A table of minimum direct gaps for crystals that contain aluminium

Using PBEsol in PySCF 2.15.1, we calculated the minimum direct gaps of 10 crystals that contain aluminium, and the results are listed below. Before these calculations, the crystal structures were relaxed with r2SCAN. For mean atomic mass, the formula is all that is needed, so this column is not a calculated property.

```
crystal             mean atomic mass (u)  minimum direct gap (eV)
AlN (wurtzite)                        20                      4.3
Al4C3 (R-3m)                          21                      2.0
GaAl3N4 (P-43m)                       26                      3.3
AlP (zinc blende)                     29                      3.2
YSc2AlN4 (Pmm2)                       33                      0.2
SrAl2C2 (P-3m1)                       33                      1.3
Al3GaIn2N6 (P3m1)                     39                      0.8
AlInAsP (R3m)                         62                      0.7
Al3GaIn2As6 (P3m1)                    69                      0.2
AlSb (zinc blende)                    74                      1.5
```

Crystals with a higher mean atomic mass tend to have a smaller minimum direct gap, though there are exceptions. Exceptions exist. Take AlSb: its mean atomic mass, 74 u, is higher than that of YSc2AlN4, 33 u. Yet its minimum direct gap, 1.5 eV, is larger than that of YSc2AlN4, 0.2 eV. On average, the minimum direct gap is 0.6 eV for the 3 crystals that contain indium, and 2.3 eV for the others.